So what's in the table: 7 crystals of space group R32, with band gap and effective hole mass for each, worked out using PBEsol in SIESTA 5.4.2.

```
crystal    band gap (eV)  hole mass (mₑ)
CaZrGa2O6            3.4            1.14
BaZrGa2O6            2.4            1.31
RbLiTa2O6            2.2            1.87
Li3GaO3              2.0            2.18
SrTiAl2O6            1.9            1.33
ZrGa2PbO6            1.7            1.47
YAlSe3               1.1            0.51
```

Of all the crystals listed, CaZrGa2O6 comes out with the largest band gap, 3.4 eV, while YAlSe3 has the smallest, 1.1 eV. As far as this table goes, effective hole mass and band gap look unrelated. The 3 crystals that contain zirconium have a mean band gap of 2.5 eV, the rest 1.8 eV.